Crystals of space group I-43m: formation energy and maximum atomic spin moment

Using PBE+U as implemented in VASP, the formation energy and maximum atomic spin moment were computed for 6 crystals of space group I-43m. The table summarizes these values.

```
crystal     formation energy (eV/atom)  max. spin moment of an atom (μB)
Eu3Ir4Pb4                       -0.175                              6.76
Mn3As4O6F6                      -2.221                              4.66
Mn3P4O6F6                       -2.357                              4.66
Mn3Sb4O6F6                      -2.318                              4.66
Mn3Bi4O6F6                      -2.261                              4.64
Mn3Al4O6F6                      -2.668                              4.62
```

The formation energy and the maximum atomic spin moment tend to rise together: most crystals with a higher formation energy also have a larger maximum atomic spin moment. The comparison of Mn3Bi4O6F6 with Mn3P4O6F6 runs against this pattern. Although Mn3Bi4O6F6 has a higher formation energy (-2.261 eV/atom versus -2.357 eV/atom), its maximum atomic spin moment of 4.64 μB is smaller than that of Mn3P4O6F6 (4.66 μB). The formation energy ranges from -2.668 eV/atom for Mn3Al4O6F6 to -0.175 eV/atom for Eu3Ir4Pb4.